## Computed gap between filled and empty levels and maximum atomic spin moment across point defects in crystals that contain nitrogen

We report here the gap between filled and empty levels and maximum atomic spin moment of 9 point defects in crystals that contain nitrogen. Each value comes from an optB88-vdW calculation run in SIESTA. The geometries were taken from an earlier relaxation with PBEsol.

| crystal | crystal structure | defect | gap between filled and empty levels (eV) | max. spin moment of an atom (μB) |
|---|---|---|---|---|
| Si3Ge3N8 | C2 | Ge vacancy (site 2 of 2), cell of 27 atoms | 0.000 | 0.58 |
| Al2In2PN3 | Pm | In vacancy (next to 2 N and 2 P), −2.4% biaxial strain in the (001) plane, cell of 31 atoms | 0.071 | 0.47 |
| ZnH4SeN2 | P2_1 | N-on-Se antisite, cell of 32 atoms | 0.099 | 0.82 |
| Ge3N4 | P6_3/m | C-doped, cell of 28 atoms | 0.407 | 0.72 |
| Ga5InN6 | R3 | Ga vacancy (site 2 of 3), cell of 23 atoms | 0.213 | 0.64 |
| YAl5N6 | P3m1 | Pb-doped, cell of 36 atoms | 0.135 | 0.21 |
| BN | – | N vacancy, sheet, cell of 31 atoms | 0.363 | 0.23 |
| AlN | – | N vacancy, sheet, cell of 31 atoms | 0.120 | 0.28 |
| Si3N4 | P6_3/m | N vacancy (site 1 of 2), cell of 41 atoms | 0.000 | 0.20 |

Among these crystals, the N-on-Se antisite in ZnH4SeN2 has the largest maximum atomic spin moment (0.82 μB), while the N vacancy in Si3N4 has the smallest (0.20 μB). No clear connection between the maximum atomic spin moment and the gap between filled and empty levels can be seen in these data. Averaged over the 3 crystals that contain aluminium, the maximum atomic spin moment is 0.32 μB. For the remaining crystals the average is 0.53 μB.